## Calculated maximum atomic spin moment and band gap of crystals that contain oxygen

Using r2SCAN+rVV10 as implemented in VASP 6.6.1, the maximum atomic spin moment and band gap were computed for 6 crystals that contain oxygen. The table summarizes these values. The crystal structures were relaxed beforehand with a different method, HSE06. The column for mean atomic mass comes from the chemical formula alone and not from the calculations.

| crystal | mean atomic mass (u) | max. spin moment of an atom (μB) | band gap (eV) |
|---|---|---|---|
| NaFeSb2O6 (R3) | 41.8 | 4.074 | 1.53 |
| Sr3NiO4 (Pm-3m) | 48.2 | 1.658 | 0.63 |
| La2NiO4 (I4/mmm) | 57.2 | 1.498 | 1.15 |
| NaFeBi2O6 (R3) | 59.3 | 4.080 | 0.65 |
| Ba2RuBiO6 (Fm-3m) | 68.1 | 2.101 | 0.67 |
| RuPb2BiO6 (Fm-3m) | 82.0 | 2.084 | 0.15 |

Sorting the crystals by maximum atomic spin moment reveals no consistent pattern in their band gap. The largest maximum atomic spin moment in the table belongs to NaFeBi2O6 (4.080 μB), while La2NiO4 has the smallest (1.498 μB). Little separates NaFeSb2O6 and NaFeBi2O6 in maximum atomic spin moment (4.074 μB and 4.080 μB), but their band gap clearly differs, at 1.53 eV and 0.65 eV respectively.